For this table we calculated the net spin moments per atom of 13 crystals of space group P-6m2, using PBE as implemented in VASP. Mean atomic masses are taken from the formulas and are not part of the calculated output.

```
crystal     mean atomic mass (u)  net moment per atom (μB)
NbV4MoC6                   38.72                      0.17
TiTaN2                     64.21                      0.21
TaMnZnAl9                  45.34                      0.15
Rb4CuPBr3                  75.12                      0.01
NbVC2                      41.97                      0.16
Fe2CoPd                    69.26                      1.83
Mn3Al3Co2                  45.45                      1.34
Co3Ru                      69.47                      1.13
CoNiPd2                    82.62                      0.82
Cr6AlSiC4                  34.59                      0.41
VTl2CS                    100.75                      0.19
Ga2Ni7Ge2                  63.23                      0.00
MgGaFe6Ge5                 60.94                      0.00
```

We see no clear connection between mean atomic mass and net spin moment per atom across these crystals.